## Table of change in volume per atom and distance to the site's neighbours for point defects in crystals that contain silicon

For 14 point defects in crystals that contain silicon, the change in volume per atom and distance to the site's neighbours were calculated with PBE, using GPAW 26.7.0, and are listed below.

```
crystal     crystal structure                      defect  change in volume (%)  mean distance to neighbours (Å)
Ti2CoNiSi2             Pmn2_1                      25% Hf                   3.0                            2.780
Si5Ge3C2                   C2  Sn-doped, cell of 30 atoms                   1.7                            2.226
LaPt2Si2               P4/nmm                      25% Ge                   1.6                            2.516
SnSiO4               I4_1/amd                      25% Ta                   1.6                            2.142
Hf2Si2SeS                P4mm  Cl-doped, cell of 24 atoms                   1.5                            2.749
Si5Ge                    P2/m  Sb-doped, cell of 24 atoms                   1.5                            2.586
W2MoSi6                  C222                      25% Nb                   1.2                            2.653
Si5Ge6Sn                   Pm  Ga-doped, cell of 24 atoms                   0.7                            2.470
WMoSi4                     P2  Ga-doped, cell of 36 atoms                   0.6                            2.665
Cu2HgSiSe4                I-4  Ga-doped, cell of 32 atoms                   0.6                            2.467
WSi2                   I4/mmm                      20% Ti                   0.6                            2.628
CoSi2                fluorite  Ni-doped, cell of 24 atoms                   0.3                            2.352
SiGe                     Pmma  Ga-doped, cell of 32 atoms                   0.2                            2.442
Si3Ge                      Cm                     16.7% P                  -1.1                            2.398
```

The distance to the site's neighbours is largest for Ti2CoNiSi2 with 25% Hf, at 2.780 Å, and smallest for SnSiO4 with 25% Ta, at 2.142 Å. Ordering the crystals by distance to the site's neighbours gives no recognisable order in the change in volume per atom. A mean distance to the site's neighbours of 2.649 Å is found for the 3 crystals that contain tungsten, compared with 2.466 Å for the rest.